Below are 14 crystals that contain strontium. Their density and mean nearest-neighbour distance were calculated using PBE+U as implemented in VASP. Unlike the other columns, the mean atomic mass comes straight from the formula rather than from the calculations.

```
crystal     structure  mean atomic mass (u)  density (g/cm³)  mean nearest-neighbour distance (Å)
Sr2TiTaO6      P4/mmm                  50.0             6.37                                2.156
BaSrCoNiO5       Pmmm                  47.0             5.98                                2.068
SrCaZr2O6      P4/mmm                  40.6             4.70                                2.250
SrHf2PbO6        Pmm2                  74.8             8.65                                2.165
SrPd2As2       P4/mmm                  90.1             7.21                                2.737
SrZr2PbO6        Pmm2                  57.3             6.43                                2.160
Sr2TiSnO6       Fm-3m                  43.8             5.49                                2.167
SrZr2SnO6      P4/mmm                  48.5             5.54                                2.256
Sr3Ti2SnO9     P4/mmm                  41.4             5.28                                2.159
SrTiO3           P4mm                  36.7             4.90                                2.143
SrCaHf2O6      P4/mmm                  58.1             6.90                                2.230
SrHf2SnO6      P4/mmm                  65.9             7.73                                2.238
BaSrTiSnO6      F-43m                  48.8             5.93                                2.189
SrSn2PbO6        Pmm2                  62.8             7.39                                2.173
```

Crystals with a higher density tend to have a higher mean atomic mass as well. Not every pair fits. SrHf2SnO6 has a density of 7.73 g/cm³ and SrPd2As2 one of 7.21 g/cm³, yet the mean atomic mass of SrHf2SnO6 (65.9 u) is lower than that of SrPd2As2 (90.1 u). With a volume per atom of 20.73 Å³ against 14.17 Å³ for SrHf2SnO6, SrPd2As2 ends up less dense even though its atoms are heavier. The density ranges from 4.70 g/cm³ for SrCaZr2O6 to 8.65 g/cm³ for SrHf2PbO6.